This table gathers calculated values of surface energy, minimum direct gap and electron affinity for 10 films with (010) faces. The calculations used PBE and were run in VASP.

| crystal | crystal structure | film | surface energy (J/m²) | minimum direct gap (eV) | electron affinity (eV) |
|---|---|---|---|---|---|
| GaIn5As6(010) | Cm | 19.4 Å | 0.463 | 0.3 | 4.5 |
| Si3GeC4(010) | Cm | 7.1 Å | 0.949 | 0.4 | 4.6 |
| HfSnO4(010) | Cmmm | 10.4 Å | 1.214 | 1.3 | 5.7 |
| Li3Zn2SbO6(010) | C2/m | 9.2 Å | 0.878 | 2.4 | 3.4 |
| LiPbIO(010) | C2/m | 10.1 Å | 0.164 | 2.7 | 3.1 |
| TaVO5(010) | P2_1/m | 9.4 Å | 0.615 | 1.2 | 5.2 |
| GaInS3(010) | Cm | 7.7 Å | 0.248 | 1.9 | 4.4 |
| Cd3HgSe2S2(010) | Cm | 8.6 Å | 0.217 | 1.3 | 4.4 |
| Mg2CdHgTe4(010) | Cm | 9.3 Å | 0.223 | 1.6 | 3.9 |
| AlGaInBSb4(010) | Cm | 8.5 Å | 0.262 | 1.0 | 4.0 |

- At the two ends of the electron affinity range sit HfSnO4(010), with 5.7 eV, and LiPbIO(010), with 3.1 eV.
- Crystals with a higher surface energy tend to have a larger electron affinity as well.
- The trend does not hold for Li3Zn2SbO6(010) and GaInS3(010). Although Li3Zn2SbO6(010) has the higher surface energy (0.878 J/m² versus 0.248 J/m²), its electron affinity of 3.4 eV is smaller than the 4.4 eV of GaInS3(010).